**Crystals that contain tantalum: Fermi velocity and density of states near the Fermi level**

In this example, 8 crystals that contain tantalum are compared. Their Fermi velocity and density of states near the Fermi level were calculated with PBE, using PySCF. Before these calculations, the crystal structures had been relaxed with PBEsol.

```
crystal   structure  mean Fermi velocity (×10⁵ m/s)  DOS within 0.2 eV of the Fermi level (states/eV per atom)
TaCo3    Cu3Au type                             2.7                                                      0.894
TaNbMo2     Heusler                             8.2                                                      0.577
TaNbGe         P3m1                             4.4                                                      0.515
TaNbSi         P3m1                             5.4                                                      0.470
TaMoN2        P-3m1                             6.1                                                      0.396
TaW3           Cmmm                             7.4                                                      0.376
TaNbC          P3m1                             3.6                                                      0.284
TaAl3        I4/mmm                             3.5                                                      0.158
```

Of all crystals in the table, TaNbMo2 has the highest Fermi velocity, 8.2 ×10⁵ m/s, while TaCo3 has the lowest Fermi velocity, 2.7 ×10⁵ m/s. A clear link between Fermi velocity and density of states near the Fermi level is not apparent in this set of crystals. The series TaNbC 3.6 ×10⁵ m/s, TaNbSi 5.4 ×10⁵ m/s, TaNbGe 4.4 ×10⁵ m/s shows that moving one element down its group of the periodic table does not always shift the Fermi velocity the same way.